# Calculated minimum direct gap, effective electron mass and effective hole mass of crystals that contain germanium

The table lists the minimum direct gap, effective electron mass and effective hole mass of 6 crystals that contain germanium, calculated with revPBE in GPAW. Structural relaxation had been done separately, with PBE. The mean atomic mass needed no calculation beyond the formula.

| crystal | structure | minimum direct gap (eV) | electron mass (mₑ) | mean atomic mass (u) | hole mass (mₑ) |
|---|---|---|---|---|---|
| SiGeSn2O8 | Cmm2 | 1.0 | 0.2 | 39 | 1.648 |
| SiGeS4 | P2_1 | 1.9 | 1.2 | 38 | 1.633 |
| HfGeO4 | P2_1/c | 2.4 | 0.4 | 53 | 1.910 |
| GeC7 | P-43m | 2.6 | 0.4 | 20 | 0.348 |
| Si3GeC4 | P3m1 | 2.7 | 0.5 | 26 | 0.614 |
| ZrTiGe2O6 | I4mm | 2.9 | 0.5 | 38 | 0.744 |

As a tendency, crystals with a larger effective hole mass also showed a higher mean atomic mass.